## Distance to the site's neighbours, density of states near the Fermi level and substitution energy for a set of cadmium-doped crystals

The entries in the table are the distance to the site's neighbours, density of states near the Fermi level and substitution energy of 9 cadmium-doped crystals, computed with r2SCAN in the unnamed plane-wave code.

```
crystal  crystal structure                      defect  mean distance to neighbours (Å)  DOS within 0.4 eV of the Fermi level (states/eV per atom)  substitution energy (eV)
Al4CuPt               R-3m  Cd-doped, cell of 24 atoms                           2.6340                                                      0.335                     1.264
Ti3In             P6_3/mmc  Cd-doped, cell of 24 atoms                           2.9434                                                      1.169                     0.953
Al3Ru2              I4/mmm  Cd-doped, cell of 45 atoms                           2.8188                                                      0.307                     2.611
GaPt5P              P4/mmm  Cd-doped, cell of 28 atoms                           2.8427                                                      0.230                     0.437
Ti2InN            P6_3/mmc  Cd-doped, cell of 32 atoms                           3.0280                                                      0.506                     0.249
In2Pt         antifluorite  Cd-doped, cell of 24 atoms                           2.8083                                                      0.392                     0.360
Y3SnC                Pm-3m  Cd-doped, cell of 40 atoms                           3.4452                                                      0.370                     1.039
CuAu                P4/mmm  Cd-doped, cell of 32 atoms                           2.7764                                                      0.272                     0.088
AlPt2                 Pnma  Cd-doped, cell of 24 atoms                           2.7741                                                      0.362                     2.235
```

Between the substitution energy and the distance to the site's neighbours there is no clear relation in this table. Taking the 3 crystals that contain aluminium as one group and the rest as another, the mean substitution energy comes to 2.037 eV and 0.521 eV. The highest substitution energy in the table belongs to Cd-doped Al3Ru2 (2.611 eV), the lowest to Cd-doped CuAu (0.088 eV).

Each defect is neutral, and its energy is given for atoms exchanged with the pure elements.